Crystals that contain sodium, calculated minimum direct gaps

Calculations with PBEsol in FLEUR gave the minimum direct gaps shown here. The set covers 8 crystals that contain sodium. The mean atomic mass was not computed in these runs. It is set by the composition.

| crystal | structure | minimum direct gap (eV) | mean atomic mass (u) |
|---|---|---|---|
| CsNa2Sb | Heusler | 0.81 | 75.16 |
| Na2CdSe2 | Ibam | 1.26 | 63.27 |
| CsNaS | P4/nmm | 2.65 | 62.65 |
| NaLaZr2O6 | P4/mmm | 3.26 | 44.03 |
| NaSbO3 | P4/mbm | 1.64 | 38.55 |
| NaScS2 | R-3m | 2.39 | 33.02 |
| NaNbO3 | R-3 | 4.15 | 32.78 |
| NaAsF6 | R-3 | 5.43 | 26.49 |

Of all entries, NaAsF6 shows the largest minimum direct gap, 5.43 eV. At the other end is CsNa2Sb, with 0.81 eV. In most cases, where the minimum direct gap is larger, the mean atomic mass is lower. Compare CsNaS and NaSbO3. CsNaS has the larger minimum direct gap, 2.65 eV against 1.64 eV. Its mean atomic mass, 62.65 u, is still higher than the 38.55 u of NaSbO3.